## Crystals of the CsCl type: lattice parameter a and maximum zone-centre phonon frequency without LO shift

The lattice parameter a and maximum zone-centre phonon frequency without LO shift given here for 10 crystals of the CsCl type were obtained by calculation, using PET-OMat-S as implemented in UPET. The mean atomic mass in the table is not a result of the calculations. It follows directly from the chemical formula.

| crystal | a (Å) | max. phonon at Γ, no LO shift (cm⁻¹) | mean atomic mass (u) |
|---|---|---|---|
| ZrTi | 3.42 | 197.41 | 69.55 |
| InRu | 3.24 | 188.91 | 107.94 |
| CuAg | 3.09 | 183.35 | 85.71 |
| ZnFe | 2.94 | 251.03 | 60.61 |
| CsCl | 4.21 | 73.89 | 84.18 |
| VMn | 2.87 | 245.85 | 52.94 |
| CdCu | 3.19 | 154.39 | 87.98 |
| CsBr | 4.39 | 54.39 | 106.41 |
| CsI | 4.67 | 45.49 | 129.91 |
| DyZn | 3.57 | 123.72 | 113.94 |

ZnFe has the highest maximum zone-centre phonon frequency without LO shift in this set, 251.03 cm⁻¹, while CsI has the lowest, 45.49 cm⁻¹. There is a tendency, with some exceptions, for the lattice parameter a to be smaller in crystals where the maximum zone-centre phonon frequency without LO shift is higher. Not every pair follows the trend. ZrTi, whose maximum zone-centre phonon frequency without LO shift is higher than that of CuAg (197.41 cm⁻¹ versus 183.35 cm⁻¹), has a lattice parameter a of 3.42 Å, which is larger than the 3.09 Å found for CuAg.